Calculated band gap and effective electron mass for crystals that contain strontium

Here you find calculated band gap and effective electron mass for 6 crystals that contain strontium. The method is PBEsol+U, and the program is Quantum ESPRESSO 7.5. Structure relaxation was a separate step. It used another method, PBEsol. The mean atomic mass is taken from the formula. It is not a result of the calculations. Whether all of these crystals can be made is not clear from these calculations. Some of them exist only on paper.

| crystal | structure | band gap (eV) | mean atomic mass (u) | electron mass (mₑ) |
|---|---|---|---|---|
| BaSrVGaO6 | F-43m | 1.53 | 44.2 | 1.623 |
| Sr2VGaO6 | Fm-3m | 1.49 | 39.2 | 1.583 |
| BaSrTi2O6 | R3m | 2.38 | 41.7 | 0.827 |
| Sr4ZrHf2TiO12 | P4/m | 2.94 | 51.9 | 0.765 |
| Sr2ZrHfO6 | P4/mbm | 3.90 | 54.1 | 0.679 |
| Sr3ZrTi2O9 | P-3m1 | 2.42 | 39.6 | 0.618 |

BaSrVGaO6 has the largest effective electron mass in the table, with 1.623 mₑ. Sr3ZrTi2O9 has the smallest effective electron mass, with 0.618 mₑ. Compare the effective electron mass and band gap columns. Mostly, where the effective electron mass is larger, the band gap is smaller. Take BaSrVGaO6 and Sr2VGaO6. The effective electron mass of BaSrVGaO6 is larger (1.623 mₑ vs. 1.583 mₑ), but its band gap is larger (1.53 eV vs. 1.49 eV). This goes against the trend. Split the table into two groups. The 3 crystals that contain zirconium have a mean effective electron mass of 0.687 mₑ. The rest have a mean of 1.344 mₑ.